### Results for crystals that contain germanium: volume per atom, band gap, elastic constant C11 and bulk modulus

For 11 crystals that contain germanium, the volume per atom, band gap, elastic constant C11 and bulk modulus were calculated with WC, using SIESTA 5.4.2, and are collected in the following table.

| crystal | volume per atom (Å³) | band gap (eV) | C11 (GPa) | bulk modulus (GPa) |
|---|---|---|---|---|
| GePb2C (R3m) | 25.587 | 0.0 | 79.7 | 53 |
| MgGeAs2 (I-42d) | 25.271 | 0.5 | 82.0 | 55 |
| Zn2Ge (antifluorite) | 17.502 | 0.0 | 85.0 | 72 |
| NaGe2 (CdI2 type) | 23.758 | 0.0 | 88.0 | 32 |
| GeTe (R3m) | 27.018 | 0.5 | 116.0 | 55 |
| Mg2Ge (antifluorite) | 21.757 | 0.5 | 118.7 | 55 |
| SiGe (P-6m2) | 21.721 | 0.3 | 160.2 | 79 |
| Si3Ge (P-4m2) | 21.036 | 0.3 | 169.7 | 85 |
| MgGeN2 (R3m) | 12.274 | 0.0 | 234.3 | 128 |
| HfGeO4 (I-4m2) | 12.512 | 2.6 | 314.5 | 176 |
| MgGeN2 (R-3m) | 9.746 | 2.1 | 431.8 | 183 |

- The bulk modulus is highest for MgGeN2 (R-3m) (183 GPa) and lowest for NaGe2 (32 GPa).
- Where the volume per atom is larger, the bulk modulus is mostly lower.
- This does not hold for GeTe and NaGe2. The volume per atom of GeTe is larger (27.018 Å³ against 23.758 Å³), but its bulk modulus is higher, at 55 GPa against 32 GPa.